**Density and volume per atom of crystals of space group Pmmm**

The table lists density and volume per atom for 8 crystals of space group Pmmm. All values were calculated with r2SCAN in GPAW.

```
crystal     density (g/cm³)  volume per atom (Å³)
Ta3WC4                 14.7                  10.9
TiVSi2                  4.7                  13.6
Ti3VSi4                 4.5                  14.1
Ti3NbSi4                4.9                  14.8
Ti3TaSi4                6.1                  14.8
HfTi2TaSi4              7.5                  15.6
Hf2TiTaSi4              8.9                  16.3
Hf2SiGeTe8              6.5                  31.3
```

Volume per atom and density do not follow each other in any clear way in this set. Here is the rule. Mean atomic mass over volume per atom gives the density. In u and Å³, the result times 1.6605 is in g/cm³. Density spans from 4.5 g/cm³ for Ti3VSi4 to 14.7 g/cm³ for Ta3WC4. So Ta3WC4 has the highest density and Ti3VSi4 the lowest density. Here is a group series: Ti3VSi4 4.5 g/cm³, Ti3NbSi4 4.9 g/cm³, Ti3TaSi4 6.1 g/cm³. The density increases from each crystal to the next. Split the table in two. The 4 crystals that contain tantalum average 9.3 g/cm³ in density, the others 5.2 g/cm³.